# The effective electron mass and band gap of sheets that contain tellurium

Here we turn to 6 sheets that contain tellurium, whose effective electron mass and band gap were calculated with r2SCAN. All calculations were made in VASP 6.6.1, and the table below sets out the results. The crystal structures had been relaxed beforehand with another method, r2SCAN+rVV10.

```
crystal               form  electron mass (mₑ)  band gap (eV)
Ge2Sb4Te5Se3  single layer               0.141          0.763
MoTeSe            2 layers               0.580          0.706
SnBiSbTe4         2 layers               0.134          0.627
GeSnSb4Te8        2 layers               0.087          0.490
MoTe4Br       single layer               0.471          1.263
WMoTe4        single layer               0.400          1.170
```

Crystals with a larger band gap tend to have a larger effective electron mass as well, though the rule is not without exceptions. Exceptions exist, and WMoTe4 and MoTeSe provide one. Although WMoTe4 has the larger band gap of the two, 1.170 eV against 0.706 eV, its effective electron mass of 0.400 mₑ is smaller than that of MoTeSe, 0.580 mₑ. Of all the crystals in the table, MoTe4Br has the largest band gap, 1.263 eV, and GeSnSb4Te8 the smallest, 0.490 eV.